**Lattice parameter b, mean nearest-neighbour distance and lattice parameter c of crystals of space group Fmm2 that contain germanium**

For 6 crystals of space group Fmm2 that contain germanium, we calculated the lattice parameter b, mean nearest-neighbour distance and lattice parameter c with LDA, using CP2K 2026.2. The results are collected in the following table. The mean atomic mass in the table is not a calculated result. It follows directly from the formula.

| crystal | b (Å) | mean nearest-neighbour distance (Å) | c (Å) | mean atomic mass (u) |
|---|---|---|---|---|
| Si3Ge4Sn | 7.949 | 2.385 | 11.21 | 61.69 |
| Si2Ge4SnPb | 8.187 | 2.466 | 11.62 | 84.07 |
| Si2Ge3Sn3 | 8.292 | 2.472 | 11.70 | 78.77 |
| SiGe4Sn3 | 8.319 | 2.483 | 11.77 | 84.34 |
| Si2Ge2Sn3Pb | 8.488 | 2.527 | 12.07 | 95.59 |
| Si3Ge | 9.351 | 2.339 | 9.45 | 39.22 |

Sorted by lattice parameter c, the crystals stand in exactly the same order as when sorted by mean nearest-neighbour distance. The lattice parameter c is largest for Si2Ge2Sn3Pb (12.07 Å) and smallest for Si3Ge (9.45 Å).